The following table gives the formation energy and lattice parameter c of 9 crystals of the NiAs type, as calculated with PW91 in GPAW. Values of the mean atomic mass were taken from the chemical formula and did not come from the calculations.

```json
[
  {"crystal": "NbCu", "formation energy (eV/atom)": 0.56, "c (Å)": 4.7430, "mean atomic mass (u)": 78},
  {"crystal": "GaN", "formation energy (eV/atom)": 0.12, "c (Å)": 5.1185, "mean atomic mass (u)": 42},
  {"crystal": "CuSn", "formation energy (eV/atom)": -0.03, "c (Å)": 5.0873, "mean atomic mass (u)": 91},
  {"crystal": "AlCu", "formation energy (eV/atom)": -0.07, "c (Å)": 5.0222, "mean atomic mass (u)": 45},
  {"crystal": "NiSb", "formation energy (eV/atom)": -0.27, "c (Å)": 5.1684, "mean atomic mass (u)": 90},
  {"crystal": "GaSe", "formation energy (eV/atom)": -0.38, "c (Å)": 6.7543, "mean atomic mass (u)": 74},
  {"crystal": "ZnSe", "formation energy (eV/atom)": -0.41, "c (Å)": 6.1711, "mean atomic mass (u)": 72},
  {"crystal": "ScTe", "formation energy (eV/atom)": -1.20, "c (Å)": 6.9661, "mean atomic mass (u)": 86},
  {"crystal": "YTe", "formation energy (eV/atom)": -1.37, "c (Å)": 7.6146, "mean atomic mass (u)": 108}
]
```

A tendency was apparent for the lattice parameter c to be smaller in crystals whose formation energy was higher. A comparison of GaN and AlCu gave a contrary result: GaN had a higher formation energy (0.12 eV/atom, against −0.07 eV/atom for AlCu), but its lattice parameter c was larger (5.1185 Å, against 5.0222 Å). Among these crystals, NbCu had the smallest lattice parameter c (4.7430 Å) and YTe the largest (7.6146 Å).